Calculated ionisation energy, electron affinity and mean nearest-neighbour distance for sheets that contain titanium

Below are 10 sheets that contain titanium. For each, the table gives ionisation energy, electron affinity and mean nearest-neighbour distance as calculated with PBE+D3(BJ) in VASP.

```
crystal	form	ionisation energy (eV)	electron affinity (eV)	mean nearest-neighbour distance (Å)
TiNiCl6	single layer	6.95	5.59	2.3561
Hf3TiSe7S	single layer	5.54	5.17	2.5521
Hf4TiSe10	2 layers	5.31	5.28	2.6300
Zr2TiSe5S	single layer	5.37	5.32	2.5755
TiS2	2 layers	6.47	6.10	2.4110
Hf3TiS8	single layer	6.18	5.57	2.4858
HfTiS4	single layer	6.00	5.63	2.4546
Zr2TiSe3S3	2 layers	5.55	5.39	2.5106
ZrHfTiSe6	single layer	5.26	5.23	2.6137
HfTiN2Cl2	2 layers	6.33	5.22	2.2038
```

The largest mean nearest-neighbour distance is that of Hf4TiSe10, at 2.6300 Å. The smallest mean nearest-neighbour distance is that of HfTiN2Cl2, at 2.2038 Å. Ionisation energy and mean nearest-neighbour distance tend to move in opposite directions. Where the ionisation energy is higher, the mean nearest-neighbour distance is mostly smaller. TiNiCl6 goes against this: its ionisation energy is higher than that of HfTiN2Cl2 (6.95 eV against 6.33 eV), yet its mean nearest-neighbour distance is larger (2.3561 Å against 2.2038 Å).